Crystals that contain cadmium: formation energy and transverse speed of sound

The table below lists the formation energy and transverse speed of sound of 8 crystals that contain cadmium, all calculated with PBE in VASP 6.6.1.

```
crystal	structure	formation energy (eV/atom)	transverse speed of sound (km/s)
MgCd3	P-6m2	-0.03	1.17
GaCd3N	Pm-3m	0.50	1.32
MgZnCd2Te4	I-4	-0.56	1.71
Cd2SnSe3	P-3m1	-0.47	1.96
Zn2Cd2HgS5	R3m	-0.57	2.03
CdZnS2	P3m1	-0.69	2.27
BaCd3O4	Pm-3m	-1.21	2.29
Sc3CdC	Pm-3m	-0.49	3.26
```

As a rough rule in this table, the formation energy is lower for crystals whose transverse speed of sound is higher, although not every pair follows it. The trend breaks for Sc3CdC relative to Zn2Cd2HgS5, where a higher transverse speed of sound (3.26 km/s rather than 2.03 km/s) comes with a formation energy that is higher, namely -0.49 eV/atom rather than -0.57 eV/atom. The transverse speed of sound is highest for Sc3CdC, at 3.26 km/s, and lowest for MgCd3, at 1.17 km/s.